# A table of band gap, density and volume per atom for crystals that contain scandium

We calculated the band gap, density and volume per atom of 12 crystals that contain scandium with PW91. The calculations used VASP. The table gives the results. The column for mean atomic mass is derived from the formula rather than calculated.

```
crystal             mean atomic mass (u)  band gap (eV)  density (g/cm³)  volume per atom (Å³)
YScAl2N4 (Pmm2)                    30.48          0.838              4.6                  10.9
ScAgC2 (P4/nmm)                    44.21          0.000              5.6                  13.0
YScAl2N4 (C2)                      30.48          1.073              4.6                  11.1
ScTe (NiAs type)                   86.28          0.000              5.6                  25.8
ScN (rock salt)                    29.48          0.000              4.3                  11.5
LaLuYScO6 (R3)                     54.37          4.062              5.6                  16.1
ScGaF6 (R-3)                       28.58          6.309              3.2                  14.7
ScVSbP (P6_3mc)                    62.16          0.000              5.5                  18.7
ScAlO3 (C2/c)                      23.99          3.933              4.1                   9.7
Sc2PdPtSb2 (P-4m2)                105.82          0.277              8.1                  21.8
ScTaO4 (P-4m2)                     48.32          2.556              7.4                  10.8
ScAl2InN4 (P-42m)                  33.72          2.248              4.4                  12.8
```

For density, Sc2PdPtSb2 stands at the top with 8.1 g/cm³. ScGaF6 stands at the bottom with 3.2 g/cm³. Density and mean atomic mass mostly rise together. A higher density usually comes with a higher mean atomic mass. Compare ScAgC2 with ScVSbP. The density of ScAgC2 is higher, at 5.6 g/cm³ against 5.5 g/cm³. But its mean atomic mass is lower, at 44.21 u against 62.16 u. Mean atomic mass in u, divided by volume per atom in Å³, and multiplied by 1.6605, gives the density in g/cm³. The mean density is 4.4 g/cm³ among the 4 crystals that contain aluminium and 5.7 g/cm³ among the remaining ones. Volumes from PW91 tend to be slightly too large, so densities come out slightly too low.